## Computed formation energy and effective hole mass for crystals that contain tellurium

Computed with LDA (VASP 6.6.1): formation energy and effective hole mass for 11 crystals that contain tellurium. Mean atomic mass comes straight from the formula, not from the calculations.

| crystal | structure | mean atomic mass (u) | formation energy (eV/atom) | hole mass (mₑ) |
|---|---|---|---|---|
| MgZnHg2Te4 | I-4 | 125 | -0.37 | 0.1 |
| MgZnCdHgTe4 | I-4 | 114 | -0.42 | 0.2 |
| Be2Cd2HgTe5 | R3m | 108 | -0.22 | 0.2 |
| Zn2TeSe | P3m1 | 84 | -0.49 | 0.2 |
| MgZnCd2Te4 | I-4 | 103 | -0.48 | 0.2 |
| Zn5TeSe4 | R3m | 77 | -0.59 | 0.2 |
| Mg5Te3Se2 | R-3m | 66 | -1.00 | 0.3 |
| MgPbTeSe | P3m1 | 110 | -0.59 | 0.4 |
| Mg6Te4SeS | P3 | 64 | -1.00 | 0.5 |
| Na2Mg3Te4 | P-43m | 70 | -0.80 | 0.5 |
| KTlTeCl6 | F-43m | 65 | -1.19 | 2.2 |

The formation energy and the mean atomic mass tend to move together: higher formation energy, higher mean atomic mass. Be2Cd2HgTe5 breaks the pattern relative to MgZnCdHgTe4, with a higher formation energy (-0.22 eV/atom vs -0.42 eV/atom) but a lower mean atomic mass (108 u vs 114 u).

Be2Cd2HgTe5 tops the table in formation energy with -0.22 eV/atom, while KTlTeCl6 sits at the bottom with -1.19 eV/atom. Averaged over the 3 crystals that contain mercury, the formation energy is -0.34 eV/atom, against -0.77 eV/atom for the rest.

Keep in mind that this type of calculation doesn't establish that every crystal listed can be made. Some are hypothetical.